Calculations with r2SCAN+D3(BJ) in the unnamed code give the density and density of states near the Fermi level of the 15 crystals of two elements listed below.

| crystal | density (g/cm³) | DOS within 0.2 eV of the Fermi level (states/eV per atom) |
|---|---|---|
| YCl (P-3m1) | 3.7 | 1.36 |
| LiSc (P4mm) | 2.0 | 1.11 |
| NbSe2 (R3m) | 6.3 | 0.92 |
| AgSe (zinc blende) | 6.1 | 0.87 |
| Ta5Te2 (I4/mmm) | 13.2 | 0.62 |
| NbMo (Cmmm) | 9.6 | 0.59 |
| HfCd (P4/nmm) | 11.5 | 0.50 |
| IrO2 (rutile) | 11.8 | 0.47 |
| Li2Mg (Cmcm) | 1.1 | 0.45 |
| Hf4N3 (I4/mmm) | 13.7 | 0.42 |
| PdSe2 (CdI2 type) | 7.4 | 0.38 |
| LiAg (CsCl type) | 6.4 | 0.28 |
| TaAl5 (R32) | 5.6 | 0.20 |
| VTe2 (P6_3/mmc) | 6.5 | 0.16 |
| PtSe2 (CdI2 type) | 9.3 | 0.14 |

The highest density belongs to Hf4N3 (13.7 g/cm³), the lowest density to Li2Mg (1.1 g/cm³). The density does not follow the density of states near the Fermi level in any clear way within this set.